# Computed change in volume per atom, gap between filled and empty levels and substitution energy for point defects in crystals that contain tantalum

Calculated values of change in volume per atom, gap between filled and empty levels and substitution energy are given below for 10 point defects in crystals that contain tantalum. All calculations were performed with r2SCAN in the unnamed code.

| crystal | crystal structure | defect | change in volume (%) | gap between filled and empty levels (eV) | substitution energy (eV) |
|---|---|---|---|---|---|
| ScTaO4 | P2/c | Zr-doped, cell of 24 atoms | 1.2 | 0.00 | 2.01 |
| TaRuSb | half-Heusler | Mn-doped, cell of 24 atoms | -0.8 | 0.00 | 1.47 |
| Na2TaNbO6 | R3 | N-doped, cell of 30 atoms | 0.8 | 0.36 | 5.30 |
| TaP | I4_1md | As-doped, cell of 36 atoms | 0.6 | 0.00 | 0.86 |
| TaNb2N3 | Cm | Mo-doped, cell of 36 atoms | -0.4 | 0.00 | 1.93 |
| TaNbO5 | Pm | Cl-doped, cell of 28 atoms | 0.9 | 0.00 | 3.49 |
| YScTa2O8 | P2 | Zr-doped, cell of 48 atoms | -0.4 | 0.00 | 1.91 |
| TaAs | I4_1md | Pb-doped, cell of 36 atoms | 1.5 | 0.00 | 3.51 |
| Ta3N5 | Cmcm | Ru-doped, cell of 48 atoms | -0.4 | 0.57 | 6.04 |
| YTaO4 | C2/c | Mo-doped, cell of 24 atoms | -0.1 | 0.69 | 3.84 |

The substitution energy ranges from 0.86 eV for As-doped TaP to 6.04 eV for Ru-doped Ta3N5. Crystals with a larger gap between filled and empty levels mostly have a higher substitution energy as well. One exception is given by Mo-doped YTaO4 and N-doped Na2TaNbO6, with values of gap between filled and empty levels of 0.69 eV and 0.36 eV and values of substitution energy of 3.84 eV and 5.30 eV. Here the crystal with the larger gap between filled and empty levels, Mo-doped YTaO4, has the lower substitution energy. The defect energies refer to the pure elements as the source and sink of exchanged atoms. The defects are neutral.